## Computed maximum shift of a host atom and defect formation energy of point defects in crystals that contain tantalum

We compute the maximum shift of a host atom and defect formation energy of 17 point defects in crystals that contain tantalum with SevenNet-l3i5, using SevenNet 0.13.0, and collect the results in the table.

```json
[
  {"crystal": "Ta3Nb2C5", "crystal structure": "R-3m", "defect": "Ta vacancy (site 1 of 2), cell of 39 atoms", "max. shift of a host atom (Å)": 0.1, "defect formation energy (eV)": 4.035},
  {"crystal": "Li3TaO4", "crystal structure": "I-43m", "defect": "O vacancy (next to 3 Li and 3 Ta), cell of 31 atoms", "max. shift of a host atom (Å)": 0.1, "defect formation energy (eV)": 6.248},
  {"crystal": "Ta2NbCN2", "crystal structure": "Pm", "defect": "C vacancy, cell of 35 atoms", "max. shift of a host atom (Å)": 0.1, "defect formation energy (eV)": 1.290},
  {"crystal": "TiTaAl3Ag", "crystal structure": "Amm2", "defect": "Ta vacancy, cell of 35 atoms", "max. shift of a host atom (Å)": 0.2, "defect formation energy (eV)": 0.331},
  {"crystal": "NaLiTaNbO6", "crystal structure": "R3", "defect": "Nb-on-Na antisite, cell of 40 atoms", "max. shift of a host atom (Å)": 0.3, "defect formation energy (eV)": 3.201},
  {"crystal": "Ta3Sb", "crystal structure": "Pm-3n", "defect": "H interstitial, cell of 33 atoms", "max. shift of a host atom (Å)": 0.0, "defect formation energy (eV)": -0.346},
  {"crystal": "ZrTaIr2Si2", "crystal structure": "Pmn2_1", "defect": "Ir-on-Zr antisite, cell of 24 atoms", "max. shift of a host atom (Å)": 0.1, "defect formation energy (eV)": 2.057},
  {"crystal": "TaSnS2", "crystal structure": "P6_3/mmc", "defect": "O interstitial, cell of 33 atoms", "max. shift of a host atom (Å)": 0.4, "defect formation energy (eV)": -2.019},
  {"crystal": "Ta2O2F3", "crystal structure": "C2/c", "defect": "F vacancy (site 1 of 2), cell of 27 atoms", "max. shift of a host atom (Å)": 0.1, "defect formation energy (eV)": 5.569},
  {"crystal": "TaNb5N6", "crystal structure": "Pmm2", "defect": "N vacancy (site 3 of 4), cell of 23 atoms", "max. shift of a host atom (Å)": 0.0, "defect formation energy (eV)": 3.601},
  {"crystal": "Sc2Ta2GaAs", "crystal structure": "F222", "defect": "Sc-on-Ga antisite, cell of 36 atoms", "max. shift of a host atom (Å)": 0.1, "defect formation energy (eV)": 2.349},
  {"crystal": "TaNbW2", "crystal structure": "P2/m", "defect": "Nb-on-W antisite, cell of 32 atoms", "max. shift of a host atom (Å)": 0.0, "defect formation energy (eV)": -0.021},
  {"crystal": "Li2TaNbO6", "crystal structure": "R3", "defect": "Nb-on-Li antisite (site 2 of 2), cell of 40 atoms", "max. shift of a host atom (Å)": 0.2, "defect formation energy (eV)": 2.647},
  {"crystal": "ZrHf2TaO8", "crystal structure": "Amm2", "defect": "O vacancy (site 6 of 6), cell of 23 atoms", "max. shift of a host atom (Å)": 0.4, "defect formation energy (eV)": 4.425},
  {"crystal": "Hf2TaC3", "crystal structure": "I4/mmm", "defect": "Hf vacancy, cell of 29 atoms", "max. shift of a host atom (Å)": 0.1, "defect formation energy (eV)": 6.987},
  {"crystal": "LiTaO3", "crystal structure": "R3c", "defect": "O vacancy, cell of 39 atoms", "max. shift of a host atom (Å)": 0.2, "defect formation energy (eV)": 5.996},
  {"crystal": "TaNb5AsP5", "crystal structure": "Cm", "defect": "P vacancy (site 1 of 5), cell of 35 atoms", "max. shift of a host atom (Å)": 0.1, "defect formation energy (eV)": 3.341}
]
```

The table places the Hf vacancy in Hf2TaC3 at the top in defect formation energy, with 6.987 eV, and the O interstitial in TaSnS2 at the bottom, with -2.019 eV. In this table, the maximum shift of a host atom and the defect formation energy show no clear relation. The mean defect formation energy reaches 4.681 eV among the 6 crystals that contain oxygen and 1.964 eV among the rest. All defects here carry no charge. Their energies assume that atoms are exchanged with the pure elements.